Below are the density of states near the Fermi level and work function of 6 films with (110) faces, all calculated with PBE using CP2K. I took the structures from an earlier relaxation with PBEsol.

```
crystal,crystal structure,film,DOS within 0.2 eV of the Fermi level (states/eV per atom),work function (eV)
NbC(110),rock salt,11.0 Å,0.388,3.83
HfRu(110),–,"11 Å, Hf at the surface",0.585,4.34
FeRu2Pb(110),Heusler,8.8 Å,1.169,4.36
Li3Au(110),Fm-3m,8.8 Å,0.387,3.18
TaNbC2(110),P4/mmm,4.4 Å,0.350,3.32
Ta5As4(110),I4/m,13.8 Å,0.429,3.99
```

Where the work function is larger, the density of states near the Fermi level is mostly higher too. The tendency does not hold for TaNbC2(110) and Li3Au(110). With 3.32 eV against 3.18 eV, TaNbC2(110) has the larger work function, but its density of states near the Fermi level, 0.350 states/eV per atom, is lower than that of Li3Au(110), 0.387 states/eV per atom.